## Films with (11-20) faces that contain sulfur: minimum direct gap and ionisation energy

The table lists the minimum direct gap and ionisation energy of 7 films with (11-20) faces that contain sulfur, calculated with PBE+D3 in SIESTA. Structural relaxation had been carried out beforehand with PBEsol.

| crystal | crystal structure | film | minimum direct gap (eV) | ionisation energy (eV) |
|---|---|---|---|---|
| Mg5SeS4(11-20) | R3m | 8.1 Å | 3.21 | 6.20 |
| Zn5Se2S3(11-20) | R3m | 7.7 Å | 2.81 | 6.07 |
| ZnCd3Se2S2(11-20) | R3m | 4.1 Å | 2.44 | 5.94 |
| MgZn3HgS5(11-20) | R3m | 5.8 Å | 2.42 | 5.86 |
| Mg2Cd2HgS5(11-20) | R3m | 8.2 Å | 2.07 | 5.85 |
| MgCdTeS(11-20) | P3m1 | 8.6 Å | 2.13 | 5.73 |
| Cd5Te4S(11-20) | R3m | 9.0 Å | 1.64 | 5.30 |

The ionisation energy ranges from 5.30 eV for Cd5Te4S(11-20) to 6.20 eV for Mg5SeS4(11-20). For most crystals in the table, a higher ionisation energy corresponds to a larger minimum direct gap. Mg2Cd2HgS5(11-20) has a higher ionisation energy than MgCdTeS(11-20) (5.85 eV against 5.73 eV), but its minimum direct gap is smaller (2.07 eV against 2.13 eV). For the 3 crystals that contain selenium, the mean ionisation energy is 6.07 eV. The rest have a mean of 5.69 eV.